Table of distance to the site's neighbours and change in volume per atom for point defects in crystals that contain silicon

The table below gives the distance to the site's neighbours and change in volume per atom for 9 point defects in crystals that contain silicon, all of them calculated with GFN1-xTB in tblite.

| crystal | crystal structure | defect | mean distance to neighbours (Å) | change in volume (%) |
|---|---|---|---|---|
| Si2Ge2Sn | R3m | 25% Ga | 2.55 | 1.336 |
| Si2Ge3Sn | I-4m2 | Bi-doped, cell of 30 atoms | 2.68 | 0.761 |
| Si3Ge11 | R3m | Al-doped, cell of 42 atoms | 2.51 | 0.523 |
| SiGe3 | R3m | Sb-doped, cell of 64 atoms | 2.66 | 0.288 |
| SiGe2Sn | P6_3mc | 25% Nb, +0.8% biaxial strain in the (0001) plane | 2.56 | 0.254 |
| Si3PbC4 | P3m1 | Ga-doped, cell of 32 atoms | 2.07 | -1.740 |
| Si3Ge4Sn | Cm | 8.33% B | 2.21 | -2.706 |
| Si5Ge6Sn | P3m1 | 16.7% C | 2.22 | -9.517 |
| Si3Ge5Sn2 | R3m | 20% C | 2.29 | -11.118 |

The change in volume per atom and the distance to the site's neighbours broadly go together in this table. A larger change in volume per atom usually comes with a larger distance to the site's neighbours. An exception is Ga-doped Si3PbC4: its change in volume per atom of -1.740 % is larger than that of Si3Ge5Sn2 with 20% C (-11.118 %), but its distance to the site's neighbours is smaller, 2.07 Å compared with 2.29 Å. The calculated distance to the site's neighbours is smallest for Ga-doped Si3PbC4, with 2.07 Å, and largest for Bi-doped Si2Ge3Sn, with 2.68 Å.